# Crystals that contain oxygen: calculated band gap and effective electron mass

This memo covers 9 crystals that contain oxygen. For each one the table gives the band gap and effective electron mass, calculated with vdW-DF-cx in SIESTA.

```
crystal     structure  band gap (eV)  electron mass (mₑ)
AlInO3         I4/mcm          0.688               0.213
ZrO2         P4_2/nmc          3.916               0.764
HfSiO4           Cmmm          1.761               0.509
Si2SnO6          C222          3.061               0.776
MgZn2O3          Imm2          1.571               0.227
BaSrZr2O6        Imm2          3.408               0.638
BaSrHfTiO6       Pmmm          2.356               0.611
AlInO3           R-3c          1.992               0.277
SnO2             I4/m          1.518               0.285
```

I find the largest band gap for ZrO2, 3.916 eV, and the smallest band gap for AlInO3 (I4/mcm), 0.688 eV. Effective electron mass and band gap broadly move together. Most crystals with a larger effective electron mass also have a larger band gap. An example against the trend: HfSiO4 has a larger effective electron mass than AlInO3 (R-3c), 0.509 mₑ compared with 0.277 mₑ, and still a smaller band gap, 1.761 eV compared with 1.992 eV.